# Crystals of space group Cmmm: formation energy, minimum direct gap and entropy at 298 K

For 8 crystals of space group Cmmm, the formation energy, minimum direct gap and entropy at 298 K were calculated in VASP 6.6.1 at the PBEsol level and are listed in the table.

| crystal | formation energy (eV/atom) | minimum direct gap (eV) | entropy at 298 K (J/(K·mol of atoms)) |
|---|---|---|---|
| ScAlGa2N4 | −0.93 | 0.490 | 17 |
| Si2SnPbO8 | −1.91 | 0.904 | 16 |
| ScAlIn2N4 | −0.65 | 1.057 | 21 |
| TiSi3O8 | −2.84 | 1.707 | 10 |
| Si2GeSnO8 | −2.21 | 2.485 | 13 |
| HfSi2SnO8 | −2.61 | 2.780 | 15 |
| Si3SnO8 | −2.45 | 3.325 | 11 |
| Si3GeO8 | −2.55 | 3.851 | 10 |

The entropy at 298 K and the formation energy tend to rise together: where the entropy at 298 K is higher, the formation energy is usually higher. An exception appears with HfSi2SnO8, whose entropy at 298 K of 15 J/(K·mol of atoms) exceeds that of Si3SnO8 (11 J/(K·mol of atoms)). Its formation energy, −2.61 eV/atom, is nevertheless lower than that of Si3SnO8, −2.45 eV/atom.